**Comparing volumes per atom in crystals that contain tantalum**

Using GPAW with PBEsol+D3(BJ), the volumes per atom were calculated for 12 crystals that contain tantalum. The table below shows what came out. The mean atomic mass is not a result of the calculations. It follows directly from the chemical formula.

| crystal | structure | volume per atom (Å³) | mean atomic mass (u) |
|---|---|---|---|
| TaS2 | CdI2 type | 17.40 | 81.69 |
| TaW | Cmmm | 16.07 | 182.39 |
| Ti3Ta | Fm-3m | 15.93 | 81.14 |
| Ta3Ru | Fm-3m | 15.86 | 160.98 |
| TaRu | P4/mmm | 15.11 | 141.01 |
| TaRu | CsCl type | 15.11 | 141.01 |
| BaTaO3 | cubic perovskite | 13.34 | 73.26 |
| Ta2N | CdI2 type | 12.91 | 125.30 |
| TaC | rock salt | 10.73 | 96.48 |
| Ta2CN | P4/mmm | 10.50 | 96.98 |
| TaN | WC type | 10.42 | 97.48 |
| TaN | rock salt | 10.25 | 97.48 |

The volume per atom and the mean atomic mass show no clear connection in these results. The volume per atom spans a range from 10.25 Å³ for TaN (rock salt) up to 17.40 Å³ for TaS2. These are the smallest and largest values in the table.